We consider 11 crystals of space group P3m1. Their band gaps were computed in GPAW at the PBEsol+SOC level and are listed below. The crystal structures had been relaxed beforehand with PBE. The mean atomic mass depends only on the formula. It is therefore not an outcome of the calculations.

| crystal | band gap (eV) | mean atomic mass (u) |
|---|---|---|
| Ga2B3SbN6 | 0.00 | 31.5 |
| Si5Sn | 0.00 | 43.2 |
| AlB2P2N | 0.00 | 20.8 |
| Cu2SeS | 0.00 | 59.5 |
| CuAgCl2 | 0.17 | 60.6 |
| GaInN2 | 0.18 | 53.1 |
| YGaN2 | 0.80 | 46.7 |
| HfSiC2 | 0.98 | 57.6 |
| ZrSiC2 | 1.03 | 35.8 |
| TiSiC2 | 1.06 | 25.0 |
| ScGaN2 | 2.02 | 35.7 |

The series TiSiC2 1.06 eV, ZrSiC2 1.03 eV, HfSiC2 0.98 eV follows one group downwards. At each step the band gap becomes smaller. Knowing the band gap of a crystal in this table does not tell us much about its mean atomic mass. The mean band gap is 1.02 eV among the 3 crystals that contain carbon. It is 0.40 eV among all other entries.